Values of surface energy, ionisation energy and band gap for films that contain zinc

For each of 8 films that contain zinc, the table gives the surface energy, ionisation energy and band gap as calculated with PBEsol in the unnamed plane-wave code.

```
crystal            crystal structure    film  surface energy (J/m²)  ionisation energy (eV)  band gap (eV)
ZnAl4As4Se(11-20)                R3m   8.0 Å                  0.721                    5.42          1.178
Mg2Zn2SeS3(11-20)               P3m1   5.9 Å                  0.543                    5.93          2.629
Zn5Se2S3(100)                     C2   8.6 Å                  0.893                    5.71          1.498
ZrZnN2(11-20)                   P3m1   6.5 Å                  1.515                    4.49          2.140
ZnGa2S4(101)                   I-42m  13.9 Å                  0.620                    6.28          1.939
MgZnCd2S4(11-20)                P3m1   6.0 Å                  0.461                    6.09          2.358
ZnSe(11-20)                      R3m   4.0 Å                  0.328                    5.87          2.594
Mg2ZnO3(11-20)                 P-3m1   7.5 Å                  2.059                    4.68          1.229
```

A larger band gap mostly goes with a lower surface energy in these crystals. Counter to this, ZrZnN2(11-20) combines a larger band gap than ZnAl4As4Se(11-20) (2.140 eV against 1.178 eV) with a higher surface energy (1.515 J/m² against 0.721 J/m²). Mg2Zn2SeS3(11-20) has the largest band gap in the table, 2.629 eV. The smallest is that of ZnAl4As4Se(11-20), 1.178 eV.